# Calculated change in volume per atom, substitution energy and distance to the site's neighbours of aluminium-doped crystals

All values below come from PBE calculations in CP2K and give the change in volume per atom, substitution energy and distance to the site's neighbours of 12 aluminium-doped crystals.

```
crystal   crystal structure                                                                defect  change in volume (%)  substitution energy (eV)  mean distance to neighbours (Å)
LuSc2F9                Cmmm                                            Al-doped, cell of 24 atoms                  -5.3                      2.24                           1.8675
TiSiC2                 P3m1                                            Al-doped, cell of 36 atoms                  -0.3                      1.44                           2.0055
Hf3Ge2               P4/mbm                                            Al-doped, cell of 30 atoms                   0.3                      0.82                           2.8074
Au2Pb           cubic Laves                                            Al-doped, cell of 24 atoms                  -1.8                      0.68                           3.3348
Si3GeO8                P2/m                                            Al-doped, cell of 48 atoms                   0.9                      0.37                           1.8912
Si3Ge5                 P3m1                                            Al-doped, cell of 32 atoms                   0.2                      0.33                           2.4544
SiGe3                P6_3mc  Al-doped, −1.6% biaxial strain in the (0001) plane, cell of 32 atoms                   0.3                      0.29                           2.4177
Pb5Se3S2               C2/m                                            Al-doped, cell of 30 atoms                  -1.1                      0.21                           2.6676
GeSn            zinc blende                                            Al-doped, cell of 32 atoms                  -1.5                      0.00                           2.5349
Ge3As4                I-43d                                            Al-doped, cell of 28 atoms                  -1.2                     -0.41                           2.5149
ScZnInO4                R3m                                            Al-doped, cell of 28 atoms                  -3.1                     -2.42                           2.0408
RuO2               P4_2/mnm                                            Al-doped, cell of 24 atoms                  -1.7                     -4.22                           1.9247
```

Knowing the substitution energy of a crystal here says little about its change in volume per atom. The substitution energy ranges from -4.22 eV for Al-doped RuO2 to 2.24 eV for Al-doped LuSc2F9. The mean substitution energy is -2.09 eV for the 3 crystals that contain oxygen and 0.62 eV for all others. The energies describe neutral defects, with atoms exchanged against the pure elements.